Table of formation energy and mean nearest-neighbour distance for crystals of space group Cm

The table below gives the formation energy and mean nearest-neighbour distance of 8 crystals of space group Cm, calculated with SevenNet-l3i5+D3(BJ) in SevenNet. The mean atomic mass follows from the formula of each crystal and was not calculated.

```
crystal       formation energy (eV/atom)  mean atomic mass (u)  mean nearest-neighbour distance (Å)
HfIn2SiO7                          −2.43                  49.8                               1.8393
Hf3Ti3N4O6                         −2.59                  51.9                               1.9766
Al5In3Sb4As4                       −0.01                  79.1                               2.5439
Sn4SeS7                            −0.52                  64.9                               2.5880
Zr2Se3S                            −1.39                  75.2                               2.6284
HfSn2Se5S                          −0.73                  93.6                               2.6517
AlIn3Sb4                           −0.05                 107.3                               2.7441
Sb6Te6Se2S                         −0.18                 112.4                               2.9192
```

If we sort the table by mean nearest-neighbour distance, Sb6Te6Se2S comes out on top with 2.9192 Å and HfIn2SiO7 at the bottom with 1.8393 Å. In most cases, going to a crystal with a larger mean nearest-neighbour distance also brings a higher mean atomic mass. A counterexample is Sn4SeS7, which has a larger mean nearest-neighbour distance than Al5In3Sb4As4 (2.5880 Å against 2.5439 Å) and still a mean atomic mass that is lower (64.9 u against 79.1 u).